## The defect formation energy, maximum shift of a host atom and outward shift of the neighbours of point defects in crystals that contain phosphorus

The table below lists the defect formation energy, maximum shift of a host atom and outward shift of the neighbours of 10 point defects in crystals that contain phosphorus, all calculated with PBEsol in VASP.

```
crystal      crystal structure                                                      defect  defect formation energy (eV)  max. shift of a host atom (Å)  mean outward shift of neighbours (Å)
MgCuP                     Pnma                                Mg vacancy, cell of 23 atoms                         1.633                            0.1                                 −0.01
K3NdP2O8                P2_1/m                   O vacancy (site 3 of 6), cell of 27 atoms                         4.619                            0.2                                 −0.19
GaIn3AsP3                  R3m                          P-on-Ga antisite, cell of 32 atoms                         2.006                            0.2                                 −0.04
Al3Ga2As2P3                 Cm  As-on-Ga antisite (next to 2 As and 2 P), cell of 30 atoms                         2.150                            0.2                                  0.14
AlInSbP                   Pmm2                          P-on-Al antisite, cell of 32 atoms                         1.832                            0.2                                 −0.01
GaIn3As2P2                Pmm2  In-on-P antisite (next to 2 Ga and 2 In), cell of 32 atoms                         1.927                            0.2                                  0.19
Al4Sb2AsP                  R3m                          Sb-on-P antisite, cell of 32 atoms                         0.719                            0.3                                  0.18
Ga3SbAsP                  Imm2         Ga vacancy (next to 2 As and 2 P), cell of 29 atoms                         3.074                            0.3                                 −0.21
Al3In2As3P2                R3m           In-on-As antisite (site 1 of 3), cell of 30 atoms                         2.399                            0.4                                  0.10
Ga3AsP2                  P-4m2                                As vacancy, cell of 23 atoms                         2.916                            0.8                                 −0.21
```

On the whole, crystals with a larger outward shift of the neighbours have a lower defect formation energy, though not every pair follows this. Not all crystals follow this pattern. The outward shift of the neighbours is larger for the As-on-Ga antisite in Al3Ga2As2P3 (0.14 Å) than for the Mg vacancy in MgCuP (−0.01 Å), whereas the defect formation energy of the As-on-Ga antisite in Al3Ga2As2P3 (2.150 eV) is higher than that of the Mg vacancy in MgCuP (1.633 eV). If we split the table, the 4 crystals that contain aluminium come to a mean outward shift of the neighbours of 0.10 Å, against −0.08 Å for all others. The defects are neutral, and their energies are given for atoms exchanged with the pure elements.